Ionisation energy, electron affinity and band gap for a set of films that contain sulfur

SIESTA calculations at the WC level gave the ionisation energy, electron affinity and band gap of 6 films that contain sulfur shown in the table. Before the calculations, the structures were relaxed using r2SCAN.

```
crystal	crystal structure	film	ionisation energy (eV)	electron affinity (eV)	band gap (eV)
MgCd2S3(100)	Pmn2_1	8.2 Å	6.191	3.892	2.299
Mg2SnS3(10-10)	P-3m1	16.4 Å	3.947	2.913	1.034
ZnIn4P4S(11-20)	R3m	8.2 Å	5.247	3.845	1.403
BaS(11-20)	NiAs type	6.6 Å	3.399	2.016	1.383
Cd6TeS5(100)	C2	18.9 Å	5.559	4.356	1.203
TaAgS3(110)	Cmcm	9.7 Å	5.445	5.174	0.271
```

A higher ionisation energy usually goes together with a larger electron affinity in this table. MgCd2S3(100) has a higher ionisation energy than TaAgS3(110) (6.191 eV against 5.445 eV), but its electron affinity is smaller (3.892 eV against 5.174 eV). With 6.191 eV, MgCd2S3(100) has the highest ionisation energy in the table, while BaS(11-20) has the lowest, 3.399 eV.